For 8 point defects in crystals that contain silicon, maximum gap near the Fermi level, change in volume per atom and distance to the site's neighbours were calculated with r2SCAN+D3(BJ), using VASP. The table gives the results.

```
crystal,crystal structure,defect,max. gap near the Fermi level (eV),change in volume (%),mean distance to neighbours (Å)
InSiTe3,P-31m,"Bi-doped, cell of 30 atoms",0.22,-0.5,2.6525
SiSe2,P2_1/c,3.12% Cl,1.38,0.9,2.6012
SiS2,CdI2 type,"Ga-doped, cell of 27 atoms",1.55,1.0,2.4066
Si3N4,P6_3/m,"S-doped, cell of 42 atoms",3.69,2.8,2.1583
SiGe3O8,C2/m,11.1% Ga,3.30,0.9,1.9418
GeSiC2,P-6m2,"Ga-doped, cell of 36 atoms",1.61,0.2,1.8502
SiO2,I4/mcm,"Ge-doped, cell of 24 atoms",5.03,1.1,1.7801
SiH,P-3m1,"Sb-doped, cell of 36 atoms",1.68,3.0,1.7138
```

Of all entries, Bi-doped InSiTe3 shows the largest distance to the site's neighbours (2.6525 Å) and Sb-doped SiH the smallest (1.7138 Å). As a rule, where the distance to the site's neighbours is larger, the maximum gap near the Fermi level is smaller. Against the trend, S-doped Si3N4 has a larger distance to the site's neighbours than Ga-doped GeSiC2, 2.1583 Å against 1.8502 Å, and a maximum gap near the Fermi level that is larger, 3.69 eV against 1.61 eV.